### Minimum direct gaps for a set of crystals that contain nitrogen

Using GPAW 26.7.0 with PBE0@PBE, we obtained the minimum direct gaps of 18 crystals that contain nitrogen, listed below. We used structures previously relaxed at the PBEsol level. The mean atomic mass is not a calculated result but follows directly from the formula.

| crystal | structure | minimum direct gap (eV) | mean atomic mass (u) |
|---|---|---|---|
| MgSiN2 | I-42d | 5.6 | 20 |
| Ca3PN | Pm-3m | 2.5 | 33 |
| KNO2 | Cm | 5.4 | 21 |
| AlGaB2N4 | Cm | 6.1 | 22 |
| MgCN2 | R-3m | 6.7 | 16 |
| AlIn3N4 | P-43m | 2.1 | 53 |
| Si5CN8 | I-4 | 4.7 | 19 |
| Zn3N2O8 | P2_1/c | 6.4 | 27 |
| NaCNO | R3m | 6.8 | 16 |
| YAlN2 | R-3m | 4.1 | 36 |
| SiGeN2O | Cc | 6.2 | 29 |
| AlGa2In3N6 | Cm | 2.4 | 50 |
| AlIn3N4 | P3m1 | 1.8 | 53 |
| SiGeSnN4 | Pm | 3.6 | 39 |
| Ga2InN3 | Cmc2_1 | 2.8 | 49 |
| Si2GeN4 | Imma | 3.9 | 26 |
| Al5BN6 | R3 | 6.4 | 19 |
| MgHfAl4N6 | Cm | 5.9 | 33 |

Crystals with a higher mean atomic mass tend to have a smaller minimum direct gap. The trend does not hold for Zn3N2O8 and Si5CN8. Although Zn3N2O8 has the higher mean atomic mass (27 u versus 19 u), its minimum direct gap of 6.4 eV is larger than the 4.7 eV of Si5CN8. The minimum direct gap ranges from 1.8 eV for AlIn3N4 (P3m1) to 6.8 eV for NaCNO. For the 4 crystals that contain indium, the minimum direct gap averages 2.3 eV. The other crystals average 5.3 eV.